A table of elastic constant C33 and Young's modulus for crystals of space group P4mm

Below you will find 11 crystals of space group P4mm, together with their elastic constant C33 and Young's modulus. These numbers were calculated using MACE 0.3.16 and MACE-MPA-0.

```
crystal      C33 (GPa)  Young's modulus (GPa)
ZrTi2NbN4        430.0                  307.4
Al3NiRhRu        316.2                  262.5
Fe2Ni3Pt3        307.1                  254.4
Al3CoNiRu        302.2                  253.7
Fe2Co2Ni3Pt      256.7                  236.4
AlCdCoRu         177.8                  144.0
CoPdSiGe         268.0                  120.8
Al3Ni2Au3        244.6                   91.9
TiCuAgRu          94.0                   84.8
LiTi4CuAg2        75.0                   79.2
Sr2SnBiP2         47.3                   27.9
```

There is a tendency here: the higher the elastic constant C33, the higher the Young's modulus. It does not hold for every pair. Compared with Fe2Co2Ni3Pt, CoPdSiGe has the higher elastic constant C33 (268.0 GPa against 256.7 GPa), yet its Young's modulus of 120.8 GPa is lower than the 236.4 GPa of Fe2Co2Ni3Pt. If we pick out the 5 crystals that contain nickel, their average Young's modulus is 219.8 GPa. For the others, it is 127.3 GPa.